The table lists the mean nearest-neighbour distance and surface energy of 13 films with (001) faces. All values were calculated with PET-OMat-S in UPET 0.3.1.

```
crystal        crystal structure    film  mean nearest-neighbour distance (Å)  surface energy (J/m²)
ThPd(001)                   Pnma  14.5 Å                                 2.92                   1.27
HfC(001)               rock salt   6.9 Å                                 2.27                   1.75
Ta(001)                      bcc  10.0 Å                                 2.79                   2.50
Ga4Ni3(001)                 C2/m  13.9 Å                                 2.41                   1.07
Al5Ni(001)                  P2/m   6.5 Å                                 2.65                   0.82
Hf2TiCN2(001)             I4/mmm   6.9 Å                                 2.19                   0.79
PbSeO3(001)               P2_1/m   6.4 Å                                 1.88                   0.09
In(001)                      fcc  16.8 Å                                 3.35                   0.30
CoNiAs2(001)                Pnnm   3.6 Å                                 2.32                   0.54
K(001)                       bcc  15.6 Å                                 4.54                   0.08
HfN(001)               rock salt  13.6 Å                                 2.23                   1.10
WMo(001)                    Imma  13.3 Å                                 2.69                   3.00
CoSi(001)                  P2_13  17.7 Å                                 2.30                   1.87
```

The mean nearest-neighbour distance is largest for K(001) (4.54 Å) and smallest for PbSeO3(001) (1.88 Å). Knowing the mean nearest-neighbour distance does not help to predict the surface energy in this set. For Al5Ni(001), the mean nearest-neighbour distance is 2.65 Å and the surface energy is 0.82 J/m². For WMo(001), they are 2.69 Å and 3.00 J/m². So the mean nearest-neighbour distance matches closely, but the surface energy clearly differs.